Below you'll find maximum atomic spin moment, distance to the site's neighbours, change in volume per atom and gap between filled and empty levels of 6 point defects in crystals that contain oxygen, as calculated with PBEsol in the unnamed code.

```
crystal,crystal structure,defect,max. spin moment of an atom (μB),mean distance to neighbours (Å),change in volume (%),gap between filled and empty levels (eV)
Ga4SiSnO10,Amm2,10% N,0.570,1.9402,1.466,0.15
NaV3O8,P2_1/m,16.7% Hf,0.417,2.0202,4.484,0.00
LiNbO3,R3c,"Fe-doped, cell of 40 atoms",3.176,2.1078,0.100,0.00
LaAlO3,R-3c,12.5% Pb,0.211,2.2029,6.442,0.25
ScAlO3,R3c,12.5% Pb,0.132,2.2661,6.039,0.17
ThO2,I4/mmm,"Cl-doped, −2% biaxial strain in the (001) plane, cell of 24 atoms",0.038,2.5586,2.385,0.00
```

Mostly, the crystals with a larger change in volume per atom also show a larger gap between filled and empty levels. Against the tendency, NaV3O8 with 16.7% Hf and Ga4SiSnO10 with 10% N stand the other way round in gap between filled and empty levels: NaV3O8 with 16.7% Hf has the larger change in volume per atom (4.484 % vs. 1.466 %), but a gap between filled and empty levels of 0.00 eV, which is smaller than 0.15 eV.